## Table of electron affinity, band gap and ionisation energy for films with (11-20) faces

This table gives calculated values of the electron affinity, band gap and ionisation energy for 19 films with (11-20) faces, obtained with LDA in VASP. The structures used here come from an earlier relaxation with PBEsol.

| crystal | crystal structure | film | electron affinity (eV) | band gap (eV) | ionisation energy (eV) |
|---|---|---|---|---|---|
| GeSn(11-20) | P3m1 | 8.6 Å, H-capped | 4.14 | 0.5 | 4.602 |
| GeSn4Te5(11-20) | R-3m | 8.8 Å | 4.30 | 0.3 | 4.637 |
| SiGe2Sn(11-20) | R3m | 6.2 Å, H-capped | 3.63 | 1.2 | 4.813 |
| GeSnTeS(11-20) | R3m | 8.2 Å | 4.26 | 0.6 | 4.906 |
| Ga2SbAs(11-20) | R3m | 8.3 Å | 4.24 | 0.7 | 4.912 |
| GaInSbAs(11-20) | R3m | 8.6 Å | 4.14 | 0.8 | 4.916 |
| Mg2AsI(11-20) | P3m1 | 6.2 Å | 4.34 | 0.7 | 5.059 |
| Al2CS(11-20) | R3m | 6.9 Å | 4.01 | 1.1 | 5.085 |
| AsP(11-20) | R3m | 5.4 Å | 4.92 | 0.3 | 5.168 |
| Si2GeSn(11-20) | P3m1 | 6.1 Å, H-capped | 3.39 | 1.8 | 5.176 |
| Y2SO2(11-20) | P-3m1 | 3.8 Å | 2.67 | 2.6 | 5.236 |
| AlBN2(11-20) | P3m1 | 7.1 Å | 2.81 | 2.5 | 5.258 |
| AgInTe2(11-20) | P3m1 | 6.8 Å | 4.55 | 0.8 | 5.324 |
| K3Ag2Bi5S10(11-20) | – | 10 Å, Ag at the surface | 4.86 | 0.7 | 5.540 |
| GaInN2(11-20) | – | 8 Å, In at the surface | 5.01 | 0.7 | 5.724 |
| Al2AsP(11-20) | R3m | 3.9 Å | 4.00 | 2.0 | 6.002 |
| AlP(11-20) | wurtzite | 7.7 Å | 4.23 | 1.8 | 6.031 |
| MgZnSe2(11-20) | P3m1 | 8.2 Å | 3.94 | 2.3 | 6.236 |
| ScGaHgO4(11-20) | R3m | 8.3 Å | 4.91 | 1.5 | 6.451 |

As a rule, a larger electron affinity goes with a smaller band gap, though not in every case. Compare ScGaHgO4(11-20) (electron affinity 4.91 eV, band gap 1.5 eV) with GeSn(11-20) (electron affinity 4.14 eV, band gap 0.5 eV). The electron affinity is larger for ScGaHgO4(11-20), but the band gap is larger, contrary to the tendency. In the same way, the band gap of GaInN2(11-20) (0.7 eV) is larger than that of GeSn4Te5(11-20) (0.3 eV), even though GaInN2(11-20) has the larger electron affinity of the two (5.01 eV and 4.30 eV respectively). GeSnTeS(11-20) and AlP(11-20) have nearly the same electron affinity (4.26 eV and 4.23 eV) but clearly different band gaps (0.6 eV and 1.8 eV). Averaged over the 4 crystals that contain gallium, the electron affinity is 4.58 eV, compared with 4.00 eV for the rest.